### Calculated elastic constant C12, Young's modulus and lattice parameter a of crystals of space group R3 that contain oxygen

The values of elastic constant C12, Young's modulus and lattice parameter a in this table are calculated, not measured. They come from SevenNet-l3i5+D3(BJ) runs in SevenNet 0.13.0 for 14 crystals of space group R3 that contain oxygen.

| crystal | C12 (GPa) | Young's modulus (GPa) | a (Å) |
|---|---|---|---|
| La3ScO6 | 123 | 118.55 | 5.993 |
| LaY2ScO6 | 130 | 153.66 | 5.807 |
| LaY2AlO6 | 121 | 167.72 | 5.720 |
| LaScFeBiO6 | 67 | 141.26 | 5.690 |
| Y3AlO6 | 143 | 170.84 | 5.560 |
| Sc3SbO6 | 119 | 141.52 | 5.507 |
| Sc3InO6 | 150 | 187.60 | 5.395 |
| HfZn2PbO6 | 132 | 150.87 | 5.390 |
| HfZn2SnO6 | 142 | 187.31 | 5.316 |
| ZrTiZn2O6 | 161 | 168.96 | 5.233 |
| HfZn2GeO6 | 161 | 222.49 | 5.180 |
| Cu2GeSnO6 | 176 | 131.17 | 5.143 |
| HfZn2SiO6 | 175 | 254.90 | 5.090 |
| MgCdGe2O6 | 140 | 182.87 | 5.088 |

Where the elastic constant C12 is higher, the lattice parameter a is mostly smaller. ZrTiZn2O6 and MgCdGe2O6 do not fit the tendency. The elastic constant C12 is 161 GPa for ZrTiZn2O6 and 140 GPa for MgCdGe2O6. The lattice parameter a is 5.233 Å for ZrTiZn2O6 and 5.088 Å for MgCdGe2O6, so the lattice parameter a of ZrTiZn2O6 is larger. The elastic constant C12 ranges from 67 GPa for LaScFeBiO6 to 176 GPa for Cu2GeSnO6.